# Computed minimum direct gap, density and mean nearest-neighbour distance for crystals that contain phosphorus

Calculated minimum direct gap, density and mean nearest-neighbour distance (method r2SCAN+D4, code unnamed) are tabulated for 16 crystals that contain phosphorus.

```json
[
  {"crystal": "B2PN (Pmn2_1)", "minimum direct gap (eV)": 0.943, "density (g/cm³)": 3.22, "mean nearest-neighbour distance (Å)": 1.6765},
  {"crystal": "GaBPN (P-6m2)", "minimum direct gap (eV)": 0.405, "density (g/cm³)": 3.16, "mean nearest-neighbour distance (Å)": 1.8386},
  {"crystal": "Al2PN (Pmn2_1)", "minimum direct gap (eV)": 0.681, "density (g/cm³)": 2.83, "mean nearest-neighbour distance (Å)": 2.0121},
  {"crystal": "Ga5AsP3N (Imm2)", "minimum direct gap (eV)": 0.898, "density (g/cm³)": 4.78, "mean nearest-neighbour distance (Å)": 2.2624},
  {"crystal": "GaAlP2 (P3m1)", "minimum direct gap (eV)": 2.095, "density (g/cm³)": 3.26, "mean nearest-neighbour distance (Å)": 2.3563},
  {"crystal": "GaAlP2 (Pmn2_1)", "minimum direct gap (eV)": 1.874, "density (g/cm³)": 3.26, "mean nearest-neighbour distance (Å)": 2.3565},
  {"crystal": "AlGa4InP6 (R3)", "minimum direct gap (eV)": 1.730, "density (g/cm³)": 4.01, "mean nearest-neighbour distance (Å)": 2.3677},
  {"crystal": "Ga2AsP (R3m)", "minimum direct gap (eV)": 1.530, "density (g/cm³)": 4.80, "mean nearest-neighbour distance (Å)": 2.3749},
  {"crystal": "Al2AsP (R3m)", "minimum direct gap (eV)": 2.620, "density (g/cm³)": 3.09, "mean nearest-neighbour distance (Å)": 2.3873},
  {"crystal": "Al2GaAs2P (P3m1)", "minimum direct gap (eV)": 1.937, "density (g/cm³)": 3.87, "mean nearest-neighbour distance (Å)": 2.4051},
  {"crystal": "Al4SbAs2P (R3m)", "minimum direct gap (eV)": 1.264, "density (g/cm³)": 3.61, "mean nearest-neighbour distance (Å)": 2.4463},
  {"crystal": "GaIn2P3 (P3m1)", "minimum direct gap (eV)": 0.995, "density (g/cm³)": 4.59, "mean nearest-neighbour distance (Å)": 2.4475},
  {"crystal": "Al2In3P5 (I-4m2)", "minimum direct gap (eV)": 1.661, "density (g/cm³)": 3.94, "mean nearest-neighbour distance (Å)": 2.4588},
  {"crystal": "Ga2In5P7 (R3m)", "minimum direct gap (eV)": 0.999, "density (g/cm³)": 4.61, "mean nearest-neighbour distance (Å)": 2.4672},
  {"crystal": "In5As2P3 (R3m)", "minimum direct gap (eV)": 0.607, "density (g/cm³)": 5.11, "mean nearest-neighbour distance (Å)": 2.5664},
  {"crystal": "In2AsP (R3m)", "minimum direct gap (eV)": 0.529, "density (g/cm³)": 5.19, "mean nearest-neighbour distance (Å)": 2.5726}
]
```

Where the mean nearest-neighbour distance is larger, the density is usually higher too. Al4SbAs2P has a larger mean nearest-neighbour distance than Ga5AsP3N, 2.4463 Å against 2.2624 Å, but a lower density, 3.61 g/cm³ against 4.78 g/cm³. This runs against the trend.